Comparison of formation energy, transverse speed of sound and longitudinal speed of sound across crystals that contain cobalt

The values of formation energy, transverse speed of sound and longitudinal speed of sound shown here for 8 crystals that contain cobalt come from PET-OMat-S calculations carried out in UPET 0.3.1.

```
crystal	structure	formation energy (eV/atom)	transverse speed of sound (km/s)	longitudinal speed of sound (km/s)
TiCo	CsCl type	-0.3957	3.046	5.85
Mn2GaCo4Si	P4/mmm	-0.3628	3.530	6.46
Al6Co2Ni	P-31m	-0.2432	3.235	6.26
TiNbCo8W2	P3m1	-0.1001	2.972	5.54
CoCu2Pt	P4mm	-0.0120	2.435	4.65
Co7Ni	Pmm2	-0.0055	3.236	5.58
Co4Ni3Cu5	Pmm2	0.0820	2.749	5.45
Co3Ag3Sn2	Pmm2	0.2306	1.578	3.52
```

The longitudinal speed of sound and the formation energy run roughly against each other in this table, in that a higher longitudinal speed of sound usually comes with a lower formation energy. This does not hold for Mn2GaCo4Si and TiCo. The longitudinal speed of sound of Mn2GaCo4Si is higher (6.46 km/s against 5.85 km/s), but its formation energy of -0.3628 eV/atom is higher than the -0.3957 eV/atom of TiCo. Of all the entries, Co3Ag3Sn2 comes out with the highest formation energy (0.2306 eV/atom) and TiCo with the lowest formation energy (-0.3957 eV/atom).